Using VASP with HSE06+D3, the ionisation energy and band gap were calculated for 9 sheets that contain silicon, and the results are gathered in the table.

```
crystal	form	ionisation energy (eV)	band gap (eV)
SiSbTe3	2 layers	5.1	1.3
SiS	2 layers	5.4	1.0
SiTe2	2 layers	5.6	1.9
InSiTe3	2 layers	5.6	1.3
SiBiTe3	single layer	5.7	2.0
ScSiTe3	single layer	5.8	1.3
YSiTe3	single layer	6.2	1.7
SiS2	turned 180°, S over S	7.0	2.2
Al2Si4O11	single layer	8.1	6.3
```

The band gap and the ionisation energy tend to rise together, with a larger band gap generally accompanied by a higher ionisation energy. SiTe2 does not fit this tendency: its band gap is larger than that of ScSiTe3 (1.9 eV against 1.3 eV), yet its ionisation energy is lower (5.6 eV against 5.8 eV). The ionisation energy spans from 5.1 eV for SiSbTe3 up to 8.1 eV for Al2Si4O11. The mean ionisation energy is 5.7 eV among the 6 crystals that contain tellurium and 6.8 eV among the rest.